## Calculated elastic constant C44, elastic constant C11, formation energy and mean nearest-neighbour distance of crystals of three elements

We calculated the elastic constant C44, elastic constant C11, formation energy and mean nearest-neighbour distance of 16 crystals of three elements with PET-MAD-S 1.6, using UPET, and collected the results in the table below.

| crystal | structure | C44 (GPa) | C11 (GPa) | formation energy (eV/atom) | mean nearest-neighbour distance (Å) |
|---|---|---|---|---|---|
| Si6GeSn | R3m | 40.85 | 143.5 | 0.074 | 2.4078 |
| Mg4Al3In | R-3m | 30.78 | 81.6 | 0.017 | 2.9968 |
| AlCuAg | P3m1 | 32.84 | 151.3 | 0.006 | 2.6111 |
| InAgAu3 | P3m1 | 9.76 | 88.5 | -0.060 | 2.7607 |
| Ti3W3Sb2 | R32 | 105.15 | 299.3 | -0.176 | 2.6270 |
| Zr4GeC3 | P-43m | 39.76 | 181.5 | -0.241 | 2.2684 |
| Ga3SbAs2 | P3m1 | 33.11 | 111.4 | -0.350 | 2.4840 |
| SnPb4Te5 | I4/mmm | 9.86 | 65.4 | -0.475 | 3.2386 |
| Ti3SiGe2 | P6_3/mmc | 108.38 | 141.3 | -0.502 | 2.5653 |
| BaPb2As2 | P-3m1 | 20.68 | 49.1 | -0.565 | 2.9625 |
| TiSn3S8 | R-3m | 26.41 | 87.7 | -0.753 | 2.5096 |
| TiMoN | I-4m2 | 100.02 | 484.6 | -0.961 | 2.0498 |
| KNaI2 | R-3m | 11.67 | 24.6 | -1.718 | 3.3176 |
| Zr4CN3 | Pm-3m | 119.89 | 484.1 | -1.786 | 2.3128 |
| Zr3HfN4 | P-6m2 | 144.37 | 473.4 | -1.965 | 2.2736 |
| Cs2NaF3 | P-3m1 | 17.44 | 31.1 | -2.805 | 2.7298 |

The range of elastic constant C11 runs from 24.6 GPa for KNaI2 up to 484.6 GPa for TiMoN. As a rule, a larger mean nearest-neighbour distance comes with a lower elastic constant C11 here, with some exceptions.

Ti3W3Sb2 and Ga3SbAs2 go against this. Ti3W3Sb2 has the larger mean nearest-neighbour distance (2.6270 Å against 2.4840 Å), yet its elastic constant C11 is higher (299.3 GPa against 111.4 GPa). Mg4Al3In and Cs2NaF3 break the pattern too. With 2.9968 Å, Mg4Al3In has the larger mean nearest-neighbour distance of the two, while Cs2NaF3 has 2.7298 Å. Even so, Mg4Al3In has the higher elastic constant C11: 81.6 GPa, compared with 31.1 GPa for Cs2NaF3. Zr4GeC3 and Zr3HfN4 are almost level in mean nearest-neighbour distance, at 2.2684 Å and 2.2736 Å. In elastic constant C11 they are well apart, at 181.5 GPa and 473.4 GPa. Averaged over the 3 crystals that contain nitrogen, the elastic constant C11 is 480.7 GPa. For the others it is 112.0 GPa.